Below are calculated maximum gap near the Fermi level and substitution energy for 11 zinc-doped crystals. The calculations used PBE and ran in VASP.

```
crystal	crystal structure	defect	max. gap near the Fermi level (eV)	substitution energy (eV)
Li2ZrO3	C2/c	Zn-doped, cell of 36 atoms	3.8	4.02
MgGeO3	R-3	Zn-doped, cell of 40 atoms	3.3	2.91
CaLu2S4	spinel	Zn-doped, cell of 28 atoms	2.5	2.79
LaGaO3	R-3c	Zn-doped, cell of 30 atoms	3.3	2.78
NaLiNb2O6	R3	Zn-doped, cell of 40 atoms	2.8	2.69
ScGaInN3	P3m1	Zn-doped, cell of 24 atoms	1.1	2.08
AlCuGe2P4	I-4	Zn-doped, cell of 32 atoms	0.7	0.87
Al3GaIn2N6	P31m	Zn-doped, cell of 36 atoms	1.5	0.85
GaAlAs2	R3m	Zn-doped, cell of 28 atoms	0.8	0.84
Ag3Br2Cl	P-3m1	Zn-doped, cell of 24 atoms	0.4	0.31
CdAl2O4	spinel	Zn-doped, cell of 56 atoms	2.8	-1.22
```

As a rule, the maximum gap near the Fermi level goes up with the substitution energy. It is a tendency, not a law. Zn-doped AlCuGe2P4 and Zn-doped CdAl2O4 go against the trend. The substitution energy is 0.87 eV for Zn-doped AlCuGe2P4 and -1.22 eV for Zn-doped CdAl2O4. But the maximum gap near the Fermi level is 0.7 eV for Zn-doped AlCuGe2P4 and 2.8 eV for Zn-doped CdAl2O4, so it is smaller for Zn-doped AlCuGe2P4.

The defect energies refer to the pure elements as the source and sink of atoms. The defects themselves are neutral.